**Data brief: volume per atom, Debye temperature and maximum zone-centre phonon frequency without LO shift of crystals of space group Pm**

For each of 19 crystals of space group Pm, the table gives the volume per atom, Debye temperature and maximum zone-centre phonon frequency without LO shift as calculated with PET-OMat-S in UPET.

| crystal | volume per atom (Å³) | elastic Debye temperature (K) | max. phonon at Γ, no LO shift (cm⁻¹) |
|---|---|---|---|
| AlGa5SbAs5 | 24.84 | 307.2 | 347 |
| HfTa2WSi4 | 15.53 | 391.2 | 433 |
| TaCo3Ni3Mo | 11.86 | 455.8 | 278 |
| AlIn7Sb2P6 | 27.96 | 263.3 | 382 |
| HfTi7Si7Ge | 15.40 | 544.8 | 437 |
| AlGaIn4Sb6 | 34.31 | 195.9 | 282 |
| Hf3VB4 | 12.03 | 547.0 | 716 |
| Mn3PtIrMo3 | 13.64 | 398.3 | 261 |
| Pd4SiGe3 | 16.24 | 298.4 | 322 |
| Si2Ge3SnN8 | 12.55 | 557.3 | 936 |
| ZnAl2SnN4 | 12.23 | 604.0 | 713 |
| Ni3PdGe4 | 14.42 | 332.3 | 263 |
| Co4Si3Ge | 12.12 | 513.3 | 402 |
| Co3W3Si2GeSn | 14.79 | 296.6 | 498 |
| MnAl5Co2PtIr | 12.81 | 432.2 | 396 |
| Nb3CoNi4Si4 | 13.07 | 484.3 | 439 |
| AlIn7Sb2As6 | 30.48 | 228.5 | 314 |
| ZrIrMo2Si4 | 15.00 | 405.0 | 449 |
| PdPt3Si2Ge2 | 16.04 | 281.8 | 370 |

Where the Debye temperature is higher, the volume per atom is mostly smaller. HfTi7Si7Ge and Mn3PtIrMo3 run against this: HfTi7Si7Ge has the higher Debye temperature (544.8 K against 398.3 K), yet its volume per atom is larger, 15.40 Å³ against 13.64 Å³. Values of volume per atom range from 11.86 Å³ for TaCo3Ni3Mo to 34.31 Å³ for AlGaIn4Sb6.

Whether each of these crystals can actually be made is not settled by such calculations. Some are known only on paper.